This table holds elastic constant C13, longitudinal speed of sound, shear modulus and density for 14 crystals of three elements. The calculations used SevenNet-l3i5+D3(BJ) as implemented in SevenNet 0.13.0.

| crystal | structure | C13 (GPa) | longitudinal speed of sound (km/s) | shear modulus (GPa) | density (g/cm³) |
|---|---|---|---|---|---|
| AlIn2As3 | P3m1 | 39.2 | 4.27 | 23.8 | 5.0 |
| Na3AsSe3 | R3c | 18.9 | 3.19 | 10.2 | 3.8 |
| LiAsO3 | R-3c | 2.6 | 4.36 | 23.7 | 4.0 |
| GaIn4P5 | I-4 | 43.2 | 4.83 | 35.2 | 4.7 |
| NaBiO3 | R-3c | 64.7 | 4.76 | 39.0 | 6.9 |
| GaInAs2 | P3m1 | 35.3 | 4.01 | 24.4 | 5.4 |
| Ga2InAs3 | P6_3mc | 35.6 | 4.09 | 24.9 | 5.3 |
| HgCdSe2 | P6_3mc | 36.5 | 3.07 | 11.1 | 6.7 |
| Ti2Si3C5 | R3m | 99.0 | 8.00 | 48.7 | 3.6 |
| LiGaSe2 | I-42d | 33.8 | 3.71 | 15.3 | 4.3 |
| Ga2AsP | P-4m2 | 56.9 | 4.97 | 34.5 | 4.8 |
| Ga2InSb3 | P6_3mc | 26.2 | 3.19 | 14.3 | 5.6 |
| Zn3Cd2Te5 | R3m | 29.2 | 3.34 | 14.5 | 5.7 |
| YAlN2 | P3m1 | 106.7 | 6.76 | 40.6 | 4.2 |

- The shear modulus and the elastic constant C13 mostly go together: a higher shear modulus usually means a higher elastic constant C13.
- Not all crystals follow this. LiAsO3 has a higher shear modulus than HgCdSe2, 23.7 GPa against 11.1 GPa. Its elastic constant C13, 2.6 GPa, is still lower than the 36.5 GPa of HgCdSe2.
- The same holds for Ga2InAs3 and AlIn2As3. Ga2InAs3 has a higher shear modulus than AlIn2As3 (24.9 GPa and 23.8 GPa). Its elastic constant C13, however, is lower (35.6 GPa and 39.2 GPa).
- Of all crystals here, YAlN2 has the highest elastic constant C13 (106.7 GPa) and LiAsO3 the lowest elastic constant C13 (2.6 GPa).